Shown below are 11 crystals of two elements with their Drude plasma energy, elastic constant C44 and c-axis product of resistivity and mean free path. All values were calculated with PBEsol using VASP 6.6.1.

```json
[
  {"crystal": "ScSe", "structure": "NiAs type", "Drude plasma energy (eV)": 3.7, "C44 (GPa)": 81, "c-axis product of resistivity and mean free path (×10⁻¹⁶ Ω m²)": 10.8},
  {"crystal": "ScAu2", "structure": "I4/mmm", "Drude plasma energy (eV)": 4.6, "C44 (GPa)": 64, "c-axis product of resistivity and mean free path (×10⁻¹⁶ Ω m²)": 16.7},
  {"crystal": "ScCu2", "structure": "I4/mmm", "Drude plasma energy (eV)": 4.7, "C44 (GPa)": 56, "c-axis product of resistivity and mean free path (×10⁻¹⁶ Ω m²)": 15.1},
  {"crystal": "TaC", "structure": "WC type", "Drude plasma energy (eV)": 5.6, "C44 (GPa)": 87, "c-axis product of resistivity and mean free path (×10⁻¹⁶ Ω m²)": 9.8},
  {"crystal": "Co3Cu", "structure": "P4/mmm", "Drude plasma energy (eV)": 6.2, "C44 (GPa)": 143, "c-axis product of resistivity and mean free path (×10⁻¹⁶ Ω m²)": 8.0},
  {"crystal": "NbAu3", "structure": "P4/mmm", "Drude plasma energy (eV)": 6.4, "C44 (GPa)": 69, "c-axis product of resistivity and mean free path (×10⁻¹⁶ Ω m²)": 15.2},
  {"crystal": "NiBi", "structure": "NiAs type", "Drude plasma energy (eV)": 6.5, "C44 (GPa)": 56, "c-axis product of resistivity and mean free path (×10⁻¹⁶ Ω m²)": 10.7},
  {"crystal": "FePd", "structure": "P4/mmm", "Drude plasma energy (eV)": 6.5, "C44 (GPa)": 114, "c-axis product of resistivity and mean free path (×10⁻¹⁶ Ω m²)": 9.2},
  {"crystal": "Ag3Pt", "structure": "I4/mmm", "Drude plasma energy (eV)": 6.5, "C44 (GPa)": 69, "c-axis product of resistivity and mean free path (×10⁻¹⁶ Ω m²)": 10.6},
  {"crystal": "NiMo", "structure": "P4/mmm", "Drude plasma energy (eV)": 7.0, "C44 (GPa)": 158, "c-axis product of resistivity and mean free path (×10⁻¹⁶ Ω m²)": 7.3},
  {"crystal": "RhRu3", "structure": "P-6m2", "Drude plasma energy (eV)": 7.5, "C44 (GPa)": 161, "c-axis product of resistivity and mean free path (×10⁻¹⁶ Ω m²)": 7.2}
]
```

There is a tendency for the c-axis product of resistivity and mean free path to be smaller where the elastic constant C44 is higher. NbAu3 and NiBi go against this tendency. The elastic constant C44 of NbAu3 is higher (69 GPa against 56 GPa), while its c-axis product of resistivity and mean free path is larger: 15.2 ×10⁻¹⁶ Ω m² against 10.7 ×10⁻¹⁶ Ω m². On average, the elastic constant C44 is 67 GPa for the 3 crystals that contain scandium and 107 GPa for the rest.